Band gap, electron affinity and ionisation energy of films with (010) faces

Using VASP 6.6.1 with SCAN, we computed the band gap, electron affinity and ionisation energy of 6 films with (010) faces, and the table reports the results. Prior to these calculations, the structures were relaxed with PBEsol.

```
crystal        crystal structure              film  band gap (eV)  electron affinity (eV)  ionisation energy (eV)
ZrHfO4(010)                   Pc            15.1 Å           3.92                     3.5                     7.4
HfO2(010)                 P2_1/c             7.8 Å           2.29                     1.6                     3.9
Na2Zn2S3(010)             P2_1/c             7.1 Å           2.94                     2.1                     5.0
SiGe(010)                   Imm2  12.9 Å, H-capped           0.68                     3.9                     4.6
Mg2SeS(010)                 Pmmn             5.3 Å           3.03                     2.5                     5.5
TiO2(010)                   Pbcn            11.0 Å           2.99                     4.5                     7.5
```

The largest electron affinity in the table belongs to TiO2(010) (4.5 eV), and the smallest to HfO2(010) (1.6 eV). In general, the ionisation energy is higher where the electron affinity is larger, with some exceptions. SiGe(010) runs against this trend. Its electron affinity is larger than that of Mg2SeS(010) (3.9 eV against 2.5 eV), yet its ionisation energy is lower (4.6 eV against 5.5 eV).